## Defect formation energy, outward shift of the neighbours and maximum shift of a host atom for a set of point defects in crystals that contain aluminium

The table lists defect formation energy, outward shift of the neighbours and maximum shift of a host atom for 9 point defects in crystals that contain aluminium. All values were obtained from PET-OMat-S calculations in UPET.

```
crystal     crystal structure                                             defect  defect formation energy (eV)  mean outward shift of neighbours (Å)  max. shift of a host atom (Å)
AlCoNiCu                I-4m2                       Ni vacancy, cell of 31 atoms                          1.26                                 -0.01                            0.1
Al2Pt            antifluorite                       Al vacancy, cell of 23 atoms                          2.19                                  0.06                            0.1
Al3Ni                    Cmmm                       Ni vacancy, cell of 47 atoms                          1.44                                  0.04                            0.1
AlIn3P4                 P-43m                In-on-Al antisite, cell of 32 atoms                          0.78                                  0.16                            0.2
AlGaIn2N4                  Cm  Al-on-In antisite (site 1 of 2), cell of 32 atoms                         -2.71                                 -0.19                            0.2
Al3InAs3N                  Cm  In-on-As antisite (site 1 of 2), cell of 32 atoms                          2.48                                  0.12                            0.2
AlGa2InO6                  R3                       Al vacancy, cell of 39 atoms                         12.07                                  0.22                            0.2
Al3Ga2InN6                 Cm         Ga vacancy (site 2 of 2), cell of 35 atoms                          6.94                                  0.26                            0.3
AlIn2Sb3                 P3m1                       Al vacancy, cell of 23 atoms                          2.07                                 -0.19                            0.6
```

Crystals with a larger outward shift of the neighbours tend to have a higher defect formation energy as well. For the In-on-Al antisite in AlIn3P4 and the Al vacancy in AlIn2Sb3, the trend is reversed: 0.16 Å against -0.19 Å in outward shift of the neighbours, but 0.78 eV against 2.07 eV in defect formation energy, so the defect formation energy of the In-on-Al antisite in AlIn3P4 is lower. Only neutral defects are treated, and each energy refers to exchange of atoms with the pure elements.